Calculated net spin moments per atom for crystals of space group P-3m1 that contain nitrogen

I calculated the net spin moments per atom of 6 crystals of space group P-3m1 that contain nitrogen with optB86b-vdW in VASP 6.6.1, and the table below lists the results. Before these calculations I relaxed the structures with PBEsol. The mean atomic mass is not a result of the calculations. It follows directly from the formula.

| crystal | mean atomic mass (u) | net moment per atom (μB) |
|---|---|---|
| Ti4NbCrN6 | 35.03 | 0.17 |
| Zr4NbCrN6 | 49.49 | 0.15 |
| Hf4NbCrN6 | 78.58 | 0.15 |
| NbCrRu4N6 | 52.77 | 0.10 |
| NbCrSi4N6 | 28.44 | 0.27 |
| ZrCr2N3 | 39.54 | 0.82 |

- On the whole, the net spin moment per atom is smaller where the mean atomic mass is higher.
- An exception I find is Hf4NbCrN6, whose mean atomic mass (78.58 u) is higher than that of NbCrRu4N6 (52.77 u) while its net spin moment per atom (0.15 μB) is larger than that of NbCrRu4N6 (0.10 μB).
- The net spin moment per atom ranges from 0.10 μB for NbCrRu4N6 to 0.82 μB for ZrCr2N3.

I cannot tell from these calculations whether every one of these crystals can be made. Some are known only on paper.